# Computed formation energy, density of states near the Fermi level and maximum zone-centre phonon frequency without LO shift for crystals that contain carbon

Table 1 lists the formation energy, density of states near the Fermi level and maximum zone-centre phonon frequency without LO shift of 10 crystals that contain carbon. I calculated all values with revPBE in SIESTA.

| crystal | formation energy (eV/atom) | DOS within 0.2 eV of the Fermi level (states/eV per atom) | max. phonon at Γ, no LO shift (cm⁻¹) |
|---|---|---|---|
| TiTaC2 (P4/mmm) | -0.855 | 0.30 | 618 |
| HfTaC2 (P4/mmm) | -0.850 | 0.27 | 625 |
| TaC (rock salt) | -0.682 | 0.32 | 533 |
| Ti3AlC (Pm-3m) | -0.640 | 0.62 | 674 |
| NbC (rock salt) | -0.617 | 0.38 | 513 |
| TaCrC2 (P4/mmm) | -0.268 | 0.41 | 627 |
| Mn3AlC (Pm-3m) | -0.221 | 0.92 | 713 |
| Ta2NbC3 (P-6) | -0.161 | 0.68 | 772 |
| Ta3AlC (Pm-3m) | -0.154 | 1.34 | 691 |
| Ge3C (P-4m2) | 0.578 | 0.11 | 534 |

At 772 cm⁻¹, the maximum zone-centre phonon frequency without LO shift of Ta2NbC3 is the highest in the table. The lowest maximum zone-centre phonon frequency without LO shift, 513 cm⁻¹, belongs to NbC. Crystals with a higher density of states near the Fermi level tend to have a higher maximum zone-centre phonon frequency without LO shift as well, although the trend is not strict.

An exception is NbC: its density of states near the Fermi level of 0.38 states/eV per atom is higher than that of HfTaC2 (0.27 states/eV per atom), but its maximum zone-centre phonon frequency without LO shift is lower, 513 cm⁻¹ compared with 625 cm⁻¹. Splitting the table, the 3 crystals that contain aluminium average 693 cm⁻¹ in maximum zone-centre phonon frequency without LO shift, while the others average 603 cm⁻¹.